### Crystals of three elements: heat capacity at 300 K, transverse speed of sound, mean nearest-neighbour distance and shear modulus

Calculated heat capacity at 300 K, transverse speed of sound, mean nearest-neighbour distance and shear modulus for 9 crystals of three elements. Method PBEsol, program VASP.

| crystal | structure | isobaric heat capacity at 300 K (J/(K·mol of atoms)) | transverse speed of sound (km/s) | mean nearest-neighbour distance (Å) | shear modulus (GPa) |
|---|---|---|---|---|---|
| NbGaFe2 | Heusler | 22.89 | 3.7 | 2.5297 | 122.8 |
| Ca2SeS | P4/mmm | 23.90 | 3.4 | 2.8805 | 37.9 |
| TaNbIr6 | Fm-3m | 24.32 | 3.4 | 2.7463 | 229.7 |
| HfAlPd2 | P6_3/mmc | 24.13 | 2.4 | 2.6232 | 60.0 |
| KNa7Se4 | P-43m | 24.82 | 2.2 | 2.9521 | 12.4 |
| SrAuSb | P6_3/mmc | 24.89 | 1.9 | 2.9562 | 31.0 |
| AlAgTe2 | I-42d | 23.67 | 1.8 | 2.6621 | 17.6 |
| YAlAg2 | Heusler | 25.06 | 1.7 | 2.9170 | 20.8 |
| KAuTe | P6_3/mmc | 25.32 | 1.6 | 3.0080 | 16.8 |

KAuTe has the largest mean nearest-neighbour distance in the table, 3.0080 Å. NbGaFe2 has the smallest, 2.5297 Å. Crystals with a higher heat capacity at 300 K mostly have a larger mean nearest-neighbour distance as well. Exception: TaNbIr6 has the higher heat capacity at 300 K (24.32 J/(K·mol of atoms) vs 23.90 J/(K·mol of atoms) for Ca2SeS), but its mean nearest-neighbour distance is smaller (2.7463 Å vs 2.8805 Å).